**Crystals that contain gallium: band gaps**

For 15 crystals that contain gallium, we calculated the band gaps with PBE+D2, running Quantum ESPRESSO. Here is what came out. Before these calculations, we relaxed all structures with PBEsol. Unlike the other columns, the mean atomic mass comes straight from the formula rather than from the calculations.

| crystal | mean atomic mass (u) | band gap (eV) |
|---|---|---|
| GaAlN2 (P3m1) | 31 | 2.922 |
| Al2GaInO6 (Cm) | 33 | 2.679 |
| ZnGa6SiN8 (P-42m) | 39 | 1.742 |
| ScGaN2 (R-3m) | 36 | 1.450 |
| Al4GaAs5 (Imm2) | 55 | 1.442 |
| Ga6PN5 (P31m) | 43 | 1.383 |
| Ga3AsP2 (Imm2) | 58 | 1.366 |
| Ga4AsP3 (P-43m) | 56 | 1.276 |
| Al2GaInSb4 (P3m1) | 91 | 0.000 |
| Ga7P5N2 (R3m) | 48 | 0.000 |
| Ga2PN (R3m) | 46 | 0.000 |
| GaBSbP (R3m) | 58 | 0.000 |
| Ga2AsN (R3m) | 57 | 0.000 |
| GaFe3C (Pm-3m) | 50 | 0.000 |
| GaCd2AgO4 (P2/m) | 58 | 0.000 |

On the whole, the mean atomic mass goes down as the band gap goes up, although some crystals may not fit the trend. A case that breaks the pattern is Ga3AsP2 next to Ga7P5N2. Its band gap is larger, 1.366 eV compared with 0.000 eV, and still its mean atomic mass is higher, 58 u compared with 48 u. The same happens with Ga4AsP3 and Ga2PN. At 1.276 eV, Ga4AsP3 has the larger band gap (0.000 eV for Ga2PN), and still its mean atomic mass of 56 u is higher than the 46 u found for Ga2PN. The 4 crystals that contain aluminium have a mean band gap of 1.761 eV, compared with 0.656 eV for the rest.